Calculated formation energy and minimum direct gap for crystals that contain selenium

Using GPAW with PBE+D3(BJ), we computed the formation energy and minimum direct gap of 9 crystals that contain selenium. The results are listed in the table.

| crystal | structure | formation energy (eV/atom) | minimum direct gap (eV) |
|---|---|---|---|
| W3MoTe4Se4 | Cm | -0.339 | 0.849 |
| Pt2SnSe6 | C2/m | -0.382 | 0.780 |
| W3MoTe2Se6 | P3m1 | -0.452 | 1.143 |
| WMoTeSe3 | C2/m | -0.505 | 1.008 |
| BiSbSe2I2 | Pmc2_1 | -0.535 | 1.421 |
| BiSeCl | Pnma | -0.726 | 1.712 |
| Mo2TeSeS2 | Cm | -0.731 | 1.232 |
| W3MoSe3S5 | Cm | -0.825 | 1.318 |
| Mo2SeS3 | P2/m | -0.933 | 1.279 |

I found that a larger minimum direct gap usually went together with a lower formation energy. This did not hold for BiSeCl and Mo2SeS3. The minimum direct gap of BiSeCl was larger, 1.712 eV against 1.279 eV, yet its formation energy was higher, -0.726 eV/atom against -0.933 eV/atom. A second departure from the tendency appeared for BiSbSe2I2 against Mo2TeSeS2. The larger minimum direct gap belonged to BiSbSe2I2 (1.421 eV, compared with 1.232 eV for Mo2TeSeS2), but the formation energy we calculated for BiSbSe2I2 (-0.535 eV/atom) is higher than that for Mo2TeSeS2 (-0.731 eV/atom).